### Computed values for crystals that contain potassium: band gaps

The band gaps of 10 crystals that contain potassium are shown below. They were computed with CP2K 2026.2 at the LDA level. All structures were first relaxed with r2SCAN. The values were then calculated on these structures. The mean atomic mass was not computed in the calculations. It is derived from the formula.

```
crystal                   band gap (eV)  mean atomic mass (u)
K2PO3F (Pnma)                     4.420                  25.2
KMgF3 (cubic perovskite)          7.070                  24.1
KCrS2 (R-3m)                      0.959                  38.8
K3NaSe2O8 (P-3m1)                 3.766                  30.4
K2CaMgF6 (Fm-3m)                  6.563                  25.7
KHgCO3F (P-6m2)                   0.000                  45.5
K2MgNiF6 (P4/mmm)                 0.514                  27.5
KHF2 (I4/mcm)                     6.983                  19.5
KAsTe2 (P4/mbm)                   0.000                  92.3
KLaZrSnO6 (I-4)                   3.599                  48.4
```

The mean atomic mass and the band gap tend to move in opposite directions. A higher mean atomic mass usually goes with a smaller band gap. KLaZrSnO6 goes against this tendency when set beside K2MgNiF6. Its mean atomic mass is higher (48.4 u against 27.5 u). Its band gap is larger (3.599 eV against 0.514 eV).

Calculations with LDA usually underestimate band gaps compared with measurement.